## Mean nearest-neighbour distance, energy above the bulk and ionisation energy in single layers

The following table gives mean nearest-neighbour distance, energy above the bulk and ionisation energy for 11 single layers. Each value is a calculated one. The method is PBE+D4, and the program is CP2K.

| crystal | mean nearest-neighbour distance (Å) | energy above the bulk (J/m²) | ionisation energy (eV) |
|---|---|---|---|
| Bi3SbTe6 | 3.07 | 0.5 | 5.255 |
| BiSbTe3 | 3.06 | 0.4 | 4.349 |
| BiSbTe2Se | 2.99 | 0.4 | 5.151 |
| Bi2TeSe2 | 2.94 | 0.4 | 5.547 |
| Bi4Te2Se3S | 2.94 | 0.4 | 5.362 |
| InSe | 2.67 | 0.3 | 6.018 |
| CdCl2 | 2.66 | 0.2 | 8.116 |
| GaSe | 2.46 | 0.3 | 5.926 |
| GaS | 2.34 | 0.4 | 6.367 |
| AlGaCl6 | 2.34 | 0.2 | 7.964 |
| SbPO4 | 1.64 | 0.7 | 6.617 |

The ionisation energy and the mean nearest-neighbour distance tend to move in opposite directions. A higher ionisation energy usually goes with a smaller mean nearest-neighbour distance. CdCl2 and GaS break the pattern. The ionisation energy is 8.116 eV for CdCl2 and 6.367 eV for GaS. The mean nearest-neighbour distance is 2.66 Å for CdCl2 and 2.34 Å for GaS, so that of CdCl2 is larger. CdCl2 has the highest ionisation energy in the table, 8.116 eV. BiSbTe3 has the lowest, 4.349 eV.